## Calculated density of states near the Fermi level and net spin moment per atom for films with (001) faces

Listed below are 13 films with (001) faces with their density of states near the Fermi level and net spin moment per atom. All values were calculated with PBEsol in GPAW. The crystal structures had been relaxed with PBE before these calculations were made.

| crystal | crystal structure | film | DOS within 0.2 eV of the Fermi level (states/eV per atom) | net moment per atom (μB) |
|---|---|---|---|---|
| Fe(001) | bcc | 14.2 Å | 1.127 | 2.40 |
| Fe3Co2(001) | – | 9 Å, Co at the surface | 1.462 | 2.22 |
| Co(001) | fcc | 19.4 Å | 1.183 | 1.69 |
| Fe2NiO3(001) | – | 13 Å, Fe at the surface | 0.729 | 1.65 |
| Fe3Cu2(001) | – | 9 Å, Cu at the surface | 0.813 | 1.50 |
| Co2Pd3(001) | – | 10 Å, Co at the surface | 1.305 | 1.00 |
| FeB(001) | Pnma | 4.0 Å | 0.411 | 0.99 |
| Ni(001) | fcc | 8.8 Å | 1.757 | 0.68 |
| Ta2Fe(001) | – | 10 Å, Fe at the surface | 1.598 | 0.56 |
| Ti2FeS4(001) | C2/m | 10.5 Å | 0.789 | 0.39 |
| Sr2CrO4(001) | I4/mmm | 12.7 Å | 0.419 | 0.28 |
| Ni2WMo(001) | – | 11 Å, W at the surface | 1.546 | 0.00 |
| Ti4PtSi3(001) | – | 10 Å, Pt at the surface | 0.985 | 0.00 |

Within this table, the density of states near the Fermi level gives no clear indication of the net spin moment per atom. The 3 crystals that contain cobalt have a mean net spin moment per atom of 1.64 μB, and the others one of 0.84 μB.